The change in volume per atom, maximum gap near the Fermi level and distance to the site's neighbours of 12 aluminium-doped crystals are tabulated below. I obtained them from calculations with r2SCAN, carried out in the unnamed plane-wave code.

| crystal | crystal structure | defect | change in volume (%) | max. gap near the Fermi level (eV) | mean distance to neighbours (Å) |
|---|---|---|---|---|---|
| CdTe | P3_121 | Al-doped, cell of 24 atoms | -0.36 | 0.57 | 2.7215 |
| Ga2Te5 | I4/m | Al-doped, cell of 56 atoms | 0.09 | 1.31 | 2.6486 |
| Zn2HgTe2Se | Cm | Al-doped, +4.5% biaxial strain in the (10-10) plane, cell of 24 atoms | -0.55 | 0.22 | 2.5418 |
| Ge3Sn | P3m1 | Al-doped, cell of 36 atoms | -0.01 | 0.20 | 2.5123 |
| ZnCd3SeS3 | Ima2 | Al-doped, cell of 32 atoms | 1.14 | 1.42 | 2.3281 |
| Be3P2 | Ia-3 | Al-doped, cell of 40 atoms | 1.76 | 1.13 | 2.3257 |
| ZrSiC2 | R3m | Al-doped, cell of 28 atoms | 1.03 | 1.40 | 2.1162 |
| PtN2 | Pa-3 | Al-doped, cell of 48 atoms | -0.28 | 1.49 | 2.0459 |
| GeC | wurtzite | Al-doped, cell of 48 atoms | 0.08 | 2.70 | 2.0018 |
| Cd2SnO4 | Pbam | Al-doped, cell of 28 atoms | -2.79 | 1.19 | 1.9573 |
| GaN | wurtzite | Al-doped, cell of 48 atoms | -0.36 | 2.45 | 1.8961 |
| SiO2 | C2 | Al-doped, cell of 24 atoms | 2.54 | 6.20 | 1.7414 |

The data show an inverse link between distance to the site's neighbours and maximum gap near the Fermi level, although some crystals may not follow it. I find that Al-doped ZnCd3SeS3 and Al-doped Cd2SnO4 break the tendency. Al-doped ZnCd3SeS3 has the larger distance to the site's neighbours (2.3281 Å to 1.9573 Å), while its maximum gap near the Fermi level, 1.42 eV, is larger than that of Al-doped Cd2SnO4, 1.19 eV. The 3 crystals that contain tellurium have a mean distance to the site's neighbours of 2.6373 Å. For the others the mean is 2.1028 Å. No crystal in the table exceeds Al-doped CdTe in distance to the site's neighbours (2.7215 Å), and none falls below Al-doped SiO2 (1.7414 Å).